### Formation energy and lattice parameter a of crystals of space group Fm-3m that contain oxygen

Listed here are 6 crystals of space group Fm-3m that contain oxygen together with their formation energy and lattice parameter a. The calculations used PBE+U as implemented in VASP. The mean atomic mass is not a calculated result. It follows from the formula.

```
crystal	mean atomic mass (u)	formation energy (eV/atom)	a (Å)
TaFePb2O6	74.7	-2.203	8.070
Ba2VRhO6	52.5	-2.474	7.996
Ba2CrAsO6	49.8	-2.490	7.967
Ba2NbNiO6	52.2	-2.709	8.190
Ba2GdBiO6	73.7	-2.802	8.765
Eu2ErTaO6	74.8	-3.543	8.369
```

The lattice parameter a is largest for Ba2GdBiO6 and smallest for Ba2CrAsO6, at 8.765 Å and 7.967 Å respectively. On the whole, lattice parameter a runs against formation energy: where the formation energy is higher, the lattice parameter a tends to be smaller. TaFePb2O6 and Ba2CrAsO6 go against this: TaFePb2O6 has the higher formation energy of the two (-2.203 eV/atom against -2.490 eV/atom), yet its lattice parameter a is larger, 8.070 Å against 7.967 Å.